The table below lists the volume per atom, isotopically pure lattice thermal conductivity at 300 K and density of 7 crystals with the rock-salt structure. All values were calculated with PET-MAD-S 1.6 in UPET.

| crystal | volume per atom (Å³) | lattice thermal conductivity at 300 K, single isotopes (W/(m K)) | density (g/cm³) |
|---|---|---|---|
| NaCl | 21.983 | 5.4 | 2.207 |
| SrS | 27.667 | 14.4 | 3.591 |
| SrTe | 37.426 | 10.0 | 4.774 |
| CaO | 13.811 | 27.4 | 3.371 |
| CaTe | 32.555 | 8.9 | 4.276 |
| CaS | 23.223 | 26.1 | 2.579 |
| BaSe | 36.533 | 9.5 | 4.916 |

- The volume per atom ranges from 13.811 Å³ for CaO to 37.426 Å³ for SrTe.
- In general, the volume per atom rises with the density, though not in every case.
- The tendency does not hold for CaO and NaCl: CaO has the higher density, 3.371 g/cm³ against 2.207 g/cm³, but a smaller volume per atom, 13.811 Å³ against 21.983 Å³.
- A crystal's density is set by the mean mass of its atoms and the volume each atom occupies. It is the mass divided by the volume. With u and Å³ as units, multiplication by 1.6605 yields g/cm³.
- A mean volume per atom of 23.196 Å³ is found for the 3 crystals that contain calcium. The rest of the table gives a mean of 30.902 Å³.